# Calculated volume per atom and density of crystals of two elements

Below are 10 crystals of two elements. Their volume per atom and density come from calculations with MACE-MPA-0 in MACE. The mean atomic mass follows from the formula alone. It is not a result of the calculations.

```
crystal,mean atomic mass (u),volume per atom (Å³),density (g/cm³)
Sn3C5 (P-43m),52,13.3,6.5
Pd2Ge (Pnma),95,15.5,10.2
TiW (Cmmm),116,16.1,12.0
Al4Ag (I4/m),43,16.8,4.3
Mg3Ga (I4/mmm),36,21.0,2.8
Si11Sn (C2),36,21.6,2.7
Sn4P3 (R-3m),81,23.7,5.7
CdAs (Pbca),94,25.1,6.2
NaBr (CsCl type),51,25.8,3.3
PbTe (Cmcm),167,35.8,7.8
```

The mean atomic mass and the density tend to rise together. A crystal with a higher mean atomic mass usually has a higher density too. Sn4P3 does not fit the trend when compared with Sn3C5. It has the higher mean atomic mass of the two (81 u and 52 u). However, its density is lower (5.7 g/cm³ and 6.5 g/cm³). Sn4P3 has heavier atoms than Sn3C5, but it is less dense. The reason is that its atoms take up more room. The volume per atom is 23.7 Å³ for Sn4P3 and 13.3 Å³ for Sn3C5. Pd2Ge and CdAs have almost the same mean atomic mass, 95 u and 94 u. But their density is clearly different: 10.2 g/cm³ for Pd2Ge and 6.2 g/cm³ for CdAs.